For 16 films that contain hafnium we calculated the density of states near the Fermi level and work function with LDA in VASP 6.6.1, and the results are gathered in the table below. The geometries were taken from an earlier relaxation with PBEsol.

| crystal | crystal structure | film | DOS within 0.2 eV of the Fermi level (states/eV per atom) | work function (eV) |
|---|---|---|---|---|
| HfTi2Nb3C6(100) | C2/m | 19.9 Å | 0.3 | 4.24 |
| ZrHfC2(11-20) | P-6m2 | 10.0 Å | 0.4 | 3.75 |
| HfTiC2(110) | P4/mmm | 8.9 Å | 0.2 | 4.37 |
| HfCu2P2(0001) | P-3m1 | 12.2 Å | 0.2 | 4.80 |
| HfNiSiGe(100) | Pmn2_1 | 5.8 Å | 0.6 | 4.49 |
| HfTiZn(001) | – | 11 Å, Hf at the surface | 1.0 | 4.52 |
| HfWN2(11-20) | P-6m2 | 8.8 Å | 0.5 | 4.45 |
| Hf3Ta2NbSi4(100) | – | 14 Å, Nb at the surface | 0.8 | 4.51 |
| HfCo2Si2(100) | I4/mmm | 7.4 Å | 1.0 | 4.83 |
| Hf2Ti2Si6GeSn(100) | – | 9 Å, Sn at the surface | 0.6 | 4.30 |
| ZrHfSi2(010) | Pmc2_1 | 10.5 Å | 0.7 | 4.09 |
| Hf3Ge2(100) | P4/mbm | 10.7 Å | 0.9 | 4.11 |
| Zr2Hf2ZnCd(110) | – | 9 Å, Cd at the surface | 1.0 | 4.46 |
| HfTiSi2Ge2(110) | F222 | 8.6 Å | 0.5 | 4.26 |
| Hf2In5(100) | – | 10 Å, In at the surface | 0.8 | 4.04 |
| HfC(001) | rock salt | 9.2 Å | 0.1 | 4.28 |

HfCo2Si2(100) shows the largest work function in this set, 4.83 eV, and ZrHfC2(11-20) the smallest, 3.75 eV. No clear trend links the work function to the density of states near the Fermi level in the data shown here. For the 3 crystals that contain zirconium, the work function averages 4.10 eV, whereas the other crystals come to 4.40 eV on average.